Calculated substitution energy, distance to the site's neighbours and density of states near the Fermi level for 10 scandium-doped crystals. Method r2SCAN, program unnamed.

| crystal | crystal structure | defect | substitution energy (eV) | mean distance to neighbours (Å) | DOS within 0.4 eV of the Fermi level (states/eV per atom) |
|---|---|---|---|---|---|
| IrO2 | P4_2/mnm | Sc-doped, cell of 24 atoms | −6.63 | 2.0492 | 0.462 |
| Zr5HfN6 | P-1 | Sc-doped, cell of 24 atoms | −0.74 | 2.2797 | 0.301 |
| CaCuO2 | P4/mmm | Sc-doped, cell of 32 atoms | −1.41 | 2.3187 | 0.162 |
| TaCo3 | Cu3Au type | Sc-doped, cell of 32 atoms | 0.77 | 2.5763 | 0.891 |
| ZrWMo2Si4 | Pmm2 | Sc-doped, cell of 32 atoms | −1.29 | 2.6856 | 0.407 |
| TaV2 | cubic Laves | Sc-doped, cell of 24 atoms | 1.72 | 3.0352 | 1.489 |
| Ti5Nb | P6/mmm | Sc-doped, cell of 36 atoms | 0.24 | 3.0374 | 1.124 |
| Ti | Cmmm | Sc-doped, +3% biaxial strain in the (10-10) plane, cell of 36 atoms | 0.08 | 3.0530 | 1.023 |
| LaTe | rock salt | Sc-doped, cell of 32 atoms | 1.53 | 3.0834 | 0.707 |
| Zr6In2Co | P-62m | Sc-doped, cell of 27 atoms | −0.16 | 3.2351 | 1.045 |

In most rows a higher density of states near the Fermi level goes with a higher substitution energy. Counterexample: density of states near the Fermi level of Sc-doped Zr6In2Co is higher than that of Sc-doped LaTe (1.045 states/eV per atom, 0.707 states/eV per atom), yet the substitution energy of Sc-doped Zr6In2Co is lower (−0.16 eV, 1.53 eV).

Reference for the defect energies is the pure elements, with which atoms are exchanged. All defects are neutral.